For 13 crystals of space group P-6m2 that contain tellurium, the volume per atom and net spin moment per atom were calculated with rev-vdW-DF2 in VASP 6.6.1, and the table gathers the results. Mean atomic masses are fixed by the formula alone and are not outputs of the calculations.

```
crystal    volume per atom (Å³)  mean atomic mass (u)  net moment per atom (μB)
TaCrTe4                  26.192                123.89                      0.34
VMo3Te8                  25.253                113.30                      0.06
V2WMoTe8                 25.222                116.87                      0.14
VMoTe4                   25.177                109.55                      0.14
TaFeTe4                  25.127                124.53                      0.28
ReSnTe2S2                23.703                104.04                      0.03
NbVTe2Se2                23.430                 92.83                      0.15
VReTe2Se2                22.846                108.38                      0.14
VTeSe                    22.357                 85.84                      0.27
FeSbTe2S2                22.273                 82.82                      0.22
VCrTe2Se2                21.693                 86.01                      0.17
VWTe2S2                  21.030                 92.35                      0.15
TaFeTe2S2                20.853                 92.69                      0.24
```

No other crystal in the table reaches the volume per atom of TaCrTe4, 26.192 Å³, and none falls below that of TaFeTe2S2, 20.853 Å³. Crystals with a larger volume per atom tend to have a higher mean atomic mass as well. The rule does not hold for every pair. VMo3Te8 has a larger volume per atom than TaFeTe4 (25.253 Å³ against 25.127 Å³), yet a lower mean atomic mass (113.30 u against 124.53 u). A mean volume per atom of 25.217 Å³ for the 3 crystals that contain molybdenum stands against 22.950 Å³ for all the others.